## Films with (001) faces: work function, surface energy and mean nearest-neighbour distance

The work function, surface energy and mean nearest-neighbour distance of 9 films with (001) faces fill the table below. None of these numbers is measured. Quantum ESPRESSO computes them all with PBE.

\begin{tabular}{lrrrrr}
\hline
crystal & crystal structure & film & work function (eV) & surface energy (J/m²) & mean nearest-neighbour distance (Å) \\
\hline
Cd(001) & fcc & 9.0 Å & 4.048 & 0.471 & 3.191 \\
InBi(001) & P4/nmm & 15.0 Å & 4.317 & 0.189 & 3.121 \\
Ca2Ag7(001) & Cmcm & 21.4 Å & 3.921 & 0.743 & 2.909 \\
Ru(001) & fcc & 15.2 Å & 4.852 & 2.957 & 2.621 \\
CoGe(001) & P2\_13 & 7.0 Å & 4.491 & 1.294 & 2.356 \\
GaW4S8(001) & F-43m & 9.8 Å & 4.617 & 0.396 & 2.336 \\
Ni2SiGe(001) & P2\_1/m & 5.8 Å & 4.338 & 1.306 & 2.304 \\
Ti2O3(001) & Pnma & 8.2 Å & 3.732 & 1.678 & 1.953 \\
MoO2(001) & P4\_2/mnm & 8.0 Å & 4.035 & 1.238 & 1.917 \\
\hline
\end{tabular}

The work function and the mean nearest-neighbour distance show no clear relation in this table. Compare Cd(001) and MoO2(001): almost equal in work function (4.048 eV and 4.035 eV), they part ways in mean nearest-neighbour distance (3.191 Å and 1.917 Å). The largest work function belongs to Ru(001) (4.852 eV) and the smallest to Ti2O3(001) (3.732 eV).